For 15 crystals that contain tellurium we calculated the formation energy, volume per atom and band gap with WC in GPAW, and the table collects those values.

| crystal | formation energy (eV/atom) | volume per atom (Å³) | band gap (eV) |
|---|---|---|---|
| BaSrTe2O6 (Pm) | -1.9909 | 17.183 | 2.251 |
| Sr3TeO2 (P-3m1) | -2.2234 | 22.171 | 0.340 |
| Al2TeS2 (I4_1md) | -0.8701 | 24.861 | 2.559 |
| MgZnCdTe3 (P3m1) | -0.5200 | 31.639 | 0.952 |
| PbTe (CsCl type) | -0.1791 | 29.858 | 0.000 |
| Cd4TeSeS2 (Pm) | -0.5344 | 27.579 | 0.330 |
| Sn3Te2Se (I4/mmm) | -0.3227 | 29.424 | 0.000 |
| BaBeTe2 (R-3m) | -0.6212 | 29.236 | 0.514 |
| BaTeO3 (P2_1/m) | -1.9965 | 18.241 | 2.612 |
| Cd2TeS (Pmn2_1) | -0.4822 | 28.899 | 0.314 |
| Cd2HgTe2Se (I-4m2) | -0.3493 | 32.112 | 0.000 |
| ZnCdHgTe3 (Imm2) | -0.3013 | 31.966 | 0.250 |
| Al3GaTe2S4 (Cm) | -0.7936 | 25.002 | 1.841 |
| PbTe (Cmcm) | -0.3240 | 33.761 | 0.000 |
| AlGaTeS2 (Cc) | -0.7168 | 25.145 | 1.901 |

Among these crystals, PbTe (CsCl type) has the highest formation energy, -0.1791 eV/atom, while Sr3TeO2 has the lowest, -2.2234 eV/atom. So formation energy and volume per atom tend to rise together, and a higher formation energy generally means a larger volume per atom.

If you compare PbTe (CsCl type) with Cd2HgTe2Se, it goes against the trend. PbTe (CsCl type) has the higher formation energy (-0.1791 eV/atom against -0.3493 eV/atom), and still its volume per atom (29.858 Å³) is smaller than that of Cd2HgTe2Se (32.112 Å³). There is another exception in BaSrTe2O6 and Sr3TeO2. Of the two, BaSrTe2O6 has the higher formation energy, -1.9909 eV/atom against -2.2234 eV/atom, yet its volume per atom is smaller than that of Sr3TeO2: 17.183 Å³ compared with 22.171 Å³. Averaged over the 3 crystals that contain oxygen, the formation energy is -2.0703 eV/atom, while the others come to -0.5012 eV/atom.

It is worth keeping in mind that some of these crystals exist only on paper. The calculations say nothing about whether each one can actually be made.